Debye temperature and shear modulus computed for crystals that contain phosphorus

For 15 crystals that contain phosphorus, the table gives the Debye temperature and shear modulus as calculated in UPET 0.3.1 at the PET-OMAD-S level. Unlike the other columns, the mean atomic mass is fixed by the formula alone.

\begin{tabular}{lrrr}
\hline
crystal & mean atomic mass (u) & elastic Debye temperature (K) & shear modulus (GPa) \\
\hline
Nb2AsP (Imm2) & 73 & 443 & 85.0 \\
Ga4B3P7 (Cm) & 38 & 558 & 71.5 \\
Ca2YPC (P4/mmm) & 42 & 489 & 56.5 \\
La4PN3 (Pm-3m) & 79 & 336 & 47.8 \\
Al5BP6 (Cm) & 28 & 545 & 46.7 \\
Sr2CaMgCu4P4 (C2/m) & 51 & 391 & 45.6 \\
AlGa4P5 (I-4) & 46 & 416 & 44.4 \\
Al5AsP4 (I-4) & 33 & 475 & 41.2 \\
Al4GaInP6 (C222) & 40 & 427 & 39.6 \\
Al3As2P (Imm2) & 44 & 399 & 37.5 \\
Al5SbAs3P (Cm) & 51 & 360 & 35.1 \\
In5As2P2N (R3m) & 80 & 258 & 27.7 \\
In4BiP3 (I-42m) & 95 & 231 & 25.1 \\
Ga5Bi3P2 (Imm2) & 104 & 217 & 24.7 \\
CsKSn2P2 (P3m1) & 79 & 202 & 15.4 \\
\hline
\end{tabular}

The shear modulus is highest for Nb2AsP, at 85.0 GPa, and lowest for CsKSn2P2, at 15.4 GPa. Compared pair by pair, the crystal whose shear modulus is higher usually has the higher Debye temperature too. La4PN3 and Al4GaInP6 go against this tendency. La4PN3 has the higher shear modulus (47.8 GPa against 39.6 GPa), yet its Debye temperature is lower: 336 K against 427 K.